### Crystals of space group I4/m: Debye temperature and longitudinal speed of sound

The table below lists the Debye temperature and longitudinal speed of sound of 14 crystals of space group I4/m, all calculated with EAM in LAMMPS.

```
crystal    elastic Debye temperature (K)  longitudinal speed of sound (km/s)
TaPt4                              155.5                               3.444
Pt4W                               182.8                               3.648
CoAu4                              192.1                               3.567
Pd4W                               222.2                               3.978
Ag4Mo                              233.0                               3.804
Ta8Ni3Pt                           241.4                               3.880
NiAg4                              251.8                               4.035
AlPt4                              252.0                               4.327
Ni2CuPt12                          267.1                               4.335
CoNi2Pt12                          270.2                               4.384
Co2NiPt12                          273.4                               4.427
AgW4                               347.9                               4.946
CoCu4                              361.6                               4.775
Fe4Ni                              476.6                               6.304
```

A higher longitudinal speed of sound generally goes along with a higher Debye temperature in this set. Not every pair follows this pattern. Although Pt4W has a higher longitudinal speed of sound than CoAu4, 3.648 km/s versus 3.567 km/s, its Debye temperature of 182.8 K is lower than that of CoAu4, which is 192.1 K.